## Calculated minimum optical phonon frequency and maximum zone-centre phonon frequency without LO shift of crystals of space group P-3m1

For 13 crystals of space group P-3m1, minimum optical phonon frequency and maximum zone-centre phonon frequency without LO shift were computed at the PET-OMAD-S level using UPET and are summarized in the table. The mean atomic masses listed are formula-based values, not calculation results.

```
crystal   min. optical phonon at Γ (cm⁻¹)  max. phonon at Γ, no LO shift (cm⁻¹)  mean atomic mass (u)
ZrCu2Sb2                           -77.16                                 226.8                 92.37
Ge2Pb                               25.27                                 244.7                117.49
InAg                                33.62                                 158.7                111.34
MgTl2C2                             43.92                                 339.8                 91.42
Cu5PdSn6                            47.93                                 231.7                 94.70
WMo3N4                              97.21                                 618.8                 65.96
ZnAl2                              105.55                                 281.1                 39.78
ZrCu2N2                            107.38                                 478.3                 49.27
In3Ni2                             108.51                                 215.1                 92.37
CaZn2N2                            151.89                                 463.2                 39.77
Al2Ru                              170.07                                 358.9                 51.68
TiTaN2                             179.04                                 497.1                 64.21
SiC2                               186.71                                1147.7                 17.37
```

SiC2 has the highest maximum zone-centre phonon frequency without LO shift in the table (1147.7 cm⁻¹), and InAg has the lowest maximum zone-centre phonon frequency without LO shift (158.7 cm⁻¹). In most cases the maximum zone-centre phonon frequency without LO shift is lower where the mean atomic mass is higher. WMo3N4 deviates from this trend: its mean atomic mass (65.96 u) exceeds that of ZnAl2 (39.78 u), yet its maximum zone-centre phonon frequency without LO shift (618.8 cm⁻¹) is higher than that of ZnAl2 (281.1 cm⁻¹). The tendency is also broken by Ge2Pb relative to In3Ni2: mean atomic mass of 117.49 u against 92.37 u, but maximum zone-centre phonon frequency without LO shift of 244.7 cm⁻¹ against 215.1 cm⁻¹, so the maximum zone-centre phonon frequency without LO shift of Ge2Pb is higher despite its higher mean atomic mass. Convention: imaginary phonon frequencies appear as negative numbers in the table. Any such value signals that the structure is not stable as given.